Computed electron affinity and minimum direct gap in a set of films that contain selenium

This table holds calculated electron affinity and minimum direct gap for 11 films that contain selenium. The method was PBE, and the program GPAW. Structural relaxation had been carried out earlier with PBEsol, not with the method of these calculations.

| crystal | crystal structure | film | electron affinity (eV) | minimum direct gap (eV) |
|---|---|---|---|---|
| Zn5SeS4(010) | Cm | 5.7 Å | 3.58 | 2.463 |
| GaAgSe2(110) | I-42d | 4.2 Å | 3.73 | 2.430 |
| Zn2TeSe(11-20) | P3m1 | 8.3 Å | 3.50 | 1.992 |
| ZnCdTeSe(11-20) | P3m1 | 6.4 Å | 3.63 | 1.955 |
| Bi2SeO2(101) | I4/mmm | 7.4 Å | 2.77 | 1.816 |
| ZnCd2SeS2(010) | Imm2 | 6.1 Å | 3.82 | 1.703 |
| GeSe2(110) | I-42d | 8.2 Å | 4.21 | 1.471 |
| CdSe(10-10) | wurtzite | 7.4 Å | 4.30 | 1.355 |
| MgHg2SeS2(11-20) | P3m1 | 8.4 Å | 4.46 | 1.288 |
| MgGeSe3(11-20) | R3c | 6.6 Å | 4.56 | 1.250 |
| Hg3SeS2(100) | I-4m2 | 6.3 Å | 4.55 | 0.801 |

The data indicate that a smaller electron affinity is usually found alongside a larger minimum direct gap. Compared with Bi2SeO2(101), GaAgSe2(110) has a larger minimum direct gap, 2.430 eV against 1.816 eV. Its electron affinity, however, is larger: 3.73 eV against 2.77 eV. The minimum direct gap ranges from 0.801 eV for Hg3SeS2(100) to 2.463 eV for Zn5SeS4(010).